# Lattice parameter a, density and formation energy of crystals with the zinc-blende structure that contain tellurium

The lattice parameter a, density and formation energy shown here were calculated for 9 crystals with the zinc-blende structure that contain tellurium with VASP at the PBEsol level. Mean atomic mass follows from the formula alone and is not a result of the calculations.

| crystal | mean atomic mass (u) | a (Å) | density (g/cm³) | formation energy (eV/atom) |
|---|---|---|---|---|
| MgTe | 76 | 6.4406 | 3.777 | -0.8215 |
| GeTe | 100 | 6.6288 | 4.566 | 0.2514 |
| TiTe | 88 | 6.2812 | 4.703 | -0.0682 |
| AsTe | 101 | 6.5251 | 4.842 | 0.4719 |
| InTe | 121 | 6.9236 | 4.852 | -0.0203 |
| BeTe | 68 | 5.6121 | 5.134 | -0.3478 |
| BiTe | 168 | 7.1101 | 6.220 | 0.2538 |
| LuTe | 151 | 6.6285 | 6.901 | -0.6684 |
| PdTe | 117 | 5.9441 | 7.401 | -0.1113 |

For most crystals, the larger the lattice parameter a, the higher the mean atomic mass. The trend does not always hold. MgTe has a larger lattice parameter a than PdTe (6.4406 Å against 5.9441 Å), yet its mean atomic mass is lower: 76 u compared with 117 u.